Computed Poisson's ratio, elastic constant C13 and maximum zone-centre phonon frequency without LO shift of crystals that contain platinum

Below are 15 crystals that contain platinum. For each, the Poisson's ratio, elastic constant C13 and maximum zone-centre phonon frequency without LO shift were calculated with EAM, using LAMMPS 22 Jul 2025.

\begin{tabular}{lrrrr}
\hline
crystal & structure & Poisson's ratio & C13 (GPa) & max. phonon at Γ, no LO shift (cm⁻¹) \\
\hline
CoPt & NiAs type & 0.371 & 170.77 & 254 \\
NiCu2Pt & R-3m & 0.350 & 94.77 & 284 \\
FeNi6Pt & P4/mmm & 0.331 & 163.73 & 308 \\
CuAgPt & P3m1 & 0.346 & 88.23 & 207 \\
Fe8Ni3Pt & P-3m1 & 0.372 & 75.82 & 280 \\
Ni6Pt & R-3m & 0.323 & 110.30 & 310 \\
FeCo2Ni4Pt & P-4m2 & 0.342 & 163.74 & 307 \\
FeCoNiPt & P4mm & 0.377 & 170.45 & 296 \\
Fe2Co3Cu2Pt7 & P4mm & 0.373 & 195.85 & 244 \\
Fe7CoNi5Pt & P4mm & 0.353 & 134.97 & 297 \\
TaPtMo2 & P4\_2/mmc & 0.330 & 161.93 & 322 \\
Al6CuPt & P4/mmm & 0.305 & 75.32 & 309 \\
FeNiPt & P3m1 & 0.372 & 108.92 & 275 \\
CoNi4Pd2Pt & P4mm & 0.355 & 166.60 & 282 \\
Co2Cu4PdPt & P4mm & 0.343 & 120.92 & 271 \\
\hline
\end{tabular}

An inverse trend is visible. Crystals with a higher maximum zone-centre phonon frequency without LO shift mostly show a lower Poisson's ratio. FeCoNiPt is an exception. Its maximum zone-centre phonon frequency without LO shift is higher than that of CuAgPt (296 cm⁻¹ against 207 cm⁻¹). Yet its Poisson's ratio, 0.377, is higher than that of CuAgPt, 0.346. The Poisson's ratio reaches its maximum for FeCoNiPt and its minimum for Al6CuPt. The two values are 0.377 and 0.305.